**Crystals that contain oxygen, calculated Young's modulus, refractive index and Debye temperature**

In the table, 16 crystals that contain oxygen are given with their Young's modulus, refractive index and Debye temperature, which were obtained from PBEsol calculations in VASP 6.6.1.

| crystal | structure | Young's modulus (GPa) | long-wavelength refractive index | elastic Debye temperature (K) |
|---|---|---|---|---|
| Ta2SbAsO8 | P1 | 127.21 | 2.399 | 373 |
| Mg3ZnSi2O8 | P-3m1 | 139.70 | 1.759 | 580 |
| Y2O3 | R-3c | 169.32 | 2.054 | 482 |
| TiNbNO3 | P2_1 | 285.76 | 3.006 | 686 |
| Ba2NbAlO6 | Fm-3m | 260.90 | 2.223 | 570 |
| Ca2SeO | P4/mmm | 112.15 | 2.284 | 433 |
| GaBO3 | R-3c | 273.25 | 1.927 | 752 |
| Sr2ScNbO6 | Amm2 | 178.11 | 2.212 | 515 |
| ZrHfO4 | R-3m | 304.10 | 2.363 | 554 |
| BaSrNbAlO6 | F-43m | 271.77 | 2.190 | 611 |
| CsRb3O4 | C2 | 24.93 | 1.708 | 176 |
| Y2GaInO6 | R3 | 168.62 | 2.119 | 466 |
| ZnCdC2O6 | R-3 | 117.70 | 1.857 | 466 |
| HfGeN2O | Cc | 90.64 | 2.044 | 316 |
| Li4SiO4 | Cmcm | 140.08 | 1.667 | 758 |
| ZrO2 | Pca2_1 | 268.96 | 2.350 | 615 |

Of all crystals in the table, CsRb3O4 has the lowest Debye temperature (176 K) and Li4SiO4 the highest (758 K). In general, the Young's modulus is higher where the Debye temperature is higher. An exception is found for Li4SiO4 and ZrHfO4: the Debye temperature of Li4SiO4 is higher (758 K against 554 K), yet its Young's modulus is lower (140.08 GPa against 304.10 GPa). GaBO3 and Li4SiO4 are almost alike in Debye temperature (752 K, 758 K) but clearly apart in Young's modulus (273.25 GPa, 140.08 GPa).